### Maximum gap near the Fermi level, change in volume per atom and distance to the site's neighbours for a set of point defects in crystals that contain bismuth

This table holds the maximum gap near the Fermi level, change in volume per atom and distance to the site's neighbours that I calculated for 9 point defects in crystals that contain bismuth. The calculations were done with r2SCAN in the unnamed plane-wave code.

```
crystal,crystal structure,defect,max. gap near the Fermi level (eV),change in volume (%),mean distance to neighbours (Å)
AlInBiP,Pm,"Se-doped, cell of 32 atoms",0.223,-1.9,2.7137
Ge2BiSbTe5,Cm,"As-doped, cell of 36 atoms",0.245,-1.2,2.9030
MnBi2Se4,C2/m,"Pb-doped, cell of 28 atoms",0.949,-0.8,3.1744
SrBi2O6,P-31m,"S-doped, cell of 27 atoms",1.105,3.3,2.5216
Bi2SeO2,I4/mmm,"Pd-doped, cell of 25 atoms",1.211,4.1,2.5271
BiVO4,I4_1/a,6.25% S,1.921,9.2,2.3498
Li2NbBiO6,R-3,25% Sn,1.938,-0.6,2.0658
NaTi2BiO6,R3,"Sb-doped, cell of 40 atoms",2.829,1.0,1.9648
Al4Bi2O9,Pbam,"S-doped, cell of 30 atoms",2.890,4.1,2.3086
```

The largest distance to the site's neighbours in the table belongs to Pb-doped MnBi2Se4 (3.1744 Å), the smallest to Sb-doped NaTi2BiO6 (1.9648 Å). As a rule, the maximum gap near the Fermi level is smaller where the distance to the site's neighbours is larger, though not in every case. An exception is Pb-doped MnBi2Se4: its distance to the site's neighbours (3.1744 Å) is larger than that of Se-doped AlInBiP (2.7137 Å), yet its maximum gap near the Fermi level (0.949 eV) is larger than that of Se-doped AlInBiP (0.223 eV).